**Calculated electron affinity, ionisation energy and band gap for films that contain aluminium**

This table gives calculated electron affinity, ionisation energy and band gap of 10 films that contain aluminium. The calculations were done with rev-vdW-DF2 in CP2K 2026.2. All structures were taken from an earlier relaxation with PBEsol.

| crystal | crystal structure | film | electron affinity (eV) | ionisation energy (eV) | band gap (eV) |
|---|---|---|---|---|---|
| AlGaIn3P5(010) | Imm2 | 6.0 Å | 5.1 | 5.40 | 0.306 |
| Ga3AlN4(11-20) | P3m1 | 6.3 Å | 4.1 | 6.11 | 1.987 |
| Al3InSb3As(11-20) | R3m | 13.0 Å | 4.4 | 4.80 | 0.370 |
| ScAlN2(001) | I4_1/amd | 8.4 Å | 2.7 | 4.02 | 1.350 |
| Al2GaAs2P(11-20) | P3m1 | 4.0 Å | 3.9 | 5.78 | 1.898 |
| InAlN2(110) | I-42d | 5.0 Å | 4.5 | 5.21 | 0.700 |
| Al2Ga3Sb4As(010) | Cm | 4.3 Å | 3.8 | 4.98 | 1.211 |
| Al2SbAs(11-20) | P3m1 | 8.4 Å | 3.8 | 5.15 | 1.325 |
| Al2AsP(11-20) | R3m | 5.9 Å | 5.3 | 5.61 | 0.312 |
| BaAl2Te4(100) | I422 | 8.5 Å | 3.5 | 5.50 | 1.994 |

For most crystals, the larger the band gap, the smaller the electron affinity. Ga3AlN4(11-20) and Al2Ga3Sb4As(010) go against this. Ga3AlN4(11-20) has the larger band gap (1.987 eV against 1.211 eV), yet its electron affinity, 4.1 eV, is larger than that of Al2Ga3Sb4As(010), 3.8 eV.